**Calculated work function and density of states near the Fermi level for films that contain silicon**

For 11 films that contain silicon, work function and density of states near the Fermi level were calculated with BLYP using VASP 6.6.1. The results are tabulated below. The underlying structures come from a prior relaxation with PBEsol.

```
crystal         crystal structure                    film  work function (eV)  DOS within 0.2 eV of the Fermi level (states/eV per atom)
SiGeP2(010)                    Cm                   8.6 Å                4.66                                                        0.2
SnGeSiC(11-20)                R3m                   5.6 Å                4.50                                                        0.4
LaMn2Si2(101)              I4/mmm                  11.1 Å                4.23                                                        0.8
NiSi2(111)                      –  9 Å, Si at the surface                4.17                                                        0.4
HfSi2(001)                   Cmcm                   9.1 Å                4.00                                                        0.4
MoSiGe(110)                  I4mm                  11.5 Å                3.83                                                        0.5
LaRu2Si2(100)              I4/mmm                   4.2 Å                3.82                                                        0.8
TiSiGe(110)                  F222                   8.4 Å                3.70                                                        0.6
V2Ni3Si4(111)                   –   9 Å, V at the surface                3.55                                                        0.6
MgSi(010)                     P-1                  11.5 Å                2.91                                                        0.2
BaCaSi4(110)               C222_1                  13.0 Å                2.43                                                        0.3
```

Of the crystals listed, SiGeP2(010) has the largest work function (4.66 eV) and BaCaSi4(110) the smallest work function (2.43 eV). In this set, the work function does not follow the density of states near the Fermi level in any clear way. Of the crystals listed, 4 contain germanium. Their mean work function is 4.17 eV, compared with 3.59 eV for the others.